For 10 crystals of space group P4/mmm that contain oxygen, the table gives the elastic constant C12, minimum optical phonon frequency and transverse speed of sound. The calculations used PBE as implemented in the unnamed plane-wave code.

```
crystal    C12 (GPa)  min. optical phonon at Γ (cm⁻¹)  transverse speed of sound (km/s)
Hf3NbO8          253                          −222.14                               3.3
TiAg2MoO6        102                          −229.33                               3.5
LiTi2BiO6        100                          −226.67                               3.6
GaPb2SbO6         94                           −66.08                               2.8
KLaNb2O6          86                            43.21                               3.8
SrCaTa2O6         84                           −79.10                               3.0
SrSn2PbO6         83                           −88.28                               3.3
HfTi2PbO6         81                          −201.36                               2.0
LiSn2BiO6         72                          −240.43                               3.1
KLaZr2O6          68                           −86.31                               4.0
```

Across the table, the elastic constant C12 does not predict the minimum optical phonon frequency in any clear way. The highest minimum optical phonon frequency in the table is that of KLaNb2O6, 43.21 cm⁻¹. The lowest is that of LiSn2BiO6, −240.43 cm⁻¹. We report imaginary phonon frequencies as negative values. Their presence indicates that the structure does not remain stable in this form. The calculations say nothing about whether each of these crystals can be made. Some are known only on paper.